**Crystals that contain nickel and their elastic constant C12, elastic constant C44 and longitudinal speed of sound**

We calculated the elastic constant C12, elastic constant C44 and longitudinal speed of sound of 13 crystals that contain nickel at the PET-OMat-S level with UPET 0.3.1. The values are listed in the table below.

| crystal | structure | C12 (GPa) | C44 (GPa) | longitudinal speed of sound (km/s) |
|---|---|---|---|---|
| LaNiAg | P-62m | 50.1 | 31 | 3.559 |
| V4Ni4Si3Sn | P-43m | 109.6 | 80 | 6.400 |
| Al3NiCu | P3m1 | 77.1 | 73 | 6.883 |
| Ti2Ta2Al5Ni | P4mm | 52.5 | 112 | 5.745 |
| NiPtSi | I-4m2 | 134.5 | 55 | 4.630 |
| CrNi4 | I4/m | 135.4 | 149 | 6.256 |
| Al2NiCu4Ag | R3m | 100.1 | 31 | 4.803 |
| Ti2NiCu | P4/nmm | 121.3 | 80 | 5.835 |
| NiAuS2 | R-3m | 48.6 | 15 | 4.041 |
| CoNiPt2 | P3m1 | 161.2 | 40 | 4.446 |
| NiCu2Ag | P-3m1 | 117.2 | 37 | 4.617 |
| Al5NiRh4 | P4/m | 130.4 | 108 | 5.585 |
| CoNi2 | P-3m1 | 130.3 | 83 | 5.992 |

The longitudinal speed of sound ranges from 3.559 km/s for LaNiAg to 6.883 km/s for Al3NiCu. On the whole, the longitudinal speed of sound tends to be higher where the elastic constant C44 is higher. A comparison of Ti2Ta2Al5Ni and Al3NiCu runs against this tendency. Ti2Ta2Al5Ni has the higher elastic constant C44 of the two (112 GPa against 73 GPa), while its longitudinal speed of sound (5.745 km/s) is lower than that of Al3NiCu (6.883 km/s). Another such case involves CoNiPt2 and Al2NiCu4Ag. Here CoNiPt2 has the higher elastic constant C44 (40 GPa versus 31 GPa), whereas its longitudinal speed of sound (4.446 km/s) is lower than that of Al2NiCu4Ag (4.803 km/s). The mean longitudinal speed of sound is 4.326 km/s for the 3 crystals that contain silver and 5.581 km/s for those that do not.